### Computed band gaps of crystals of space group R-3

For 6 crystals of space group R-3, the band gaps given below were calculated with PBE+D3 using Quantum ESPRESSO. A relaxation with PBEsol preceded these calculations and fixed the structures. The mean atomic mass was obtained from the chemical formula rather than from the calculations.

| crystal | band gap (eV) | mean atomic mass (u) |
|---|---|---|
| LiPF6 | 7.957 | 18.99 |
| Al2O3 | 5.797 | 20.39 |
| LiAsF6 | 5.344 | 24.48 |
| LiSbF6 | 5.129 | 30.34 |
| La2GaInO6 | 3.417 | 55.84 |
| Cu3BiS3 | 0.655 | 70.83 |

The band gap ranges from 0.655 eV for Cu3BiS3 to 7.957 eV for LiPF6. The order by mean atomic mass is the exact reverse of the order by band gap, for every crystal in the table.